For 6 crystals that contain sulfur, GPAW 26.7.0 calculations at the PBEsol level give the band gap and volume per atom shown below.

| crystal | band gap (eV) | volume per atom (Å³) |
|---|---|---|
| NaCrS2 (P-3m1) | 0.90 | 17.49 |
| MgZnS2 (P-4m2) | 2.54 | 20.84 |
| TaCu3Se3S (R3m) | 1.57 | 21.58 |
| Sn2SeS (R-3m) | 0.00 | 24.84 |
| Pb6TeSe2S3 (C2/m) | 0.18 | 27.69 |
| BiTeS (C2/m) | 0.00 | 29.52 |

Of all entries, BiTeS has the largest volume per atom (29.52 Å³) and NaCrS2 the smallest (17.49 Å³). A larger band gap tends to go with a smaller volume per atom. MgZnS2 and NaCrS2 break the pattern. The band gap of MgZnS2 is larger (2.54 eV against 0.90 eV), but its volume per atom is larger (20.84 Å³ against 17.49 Å³).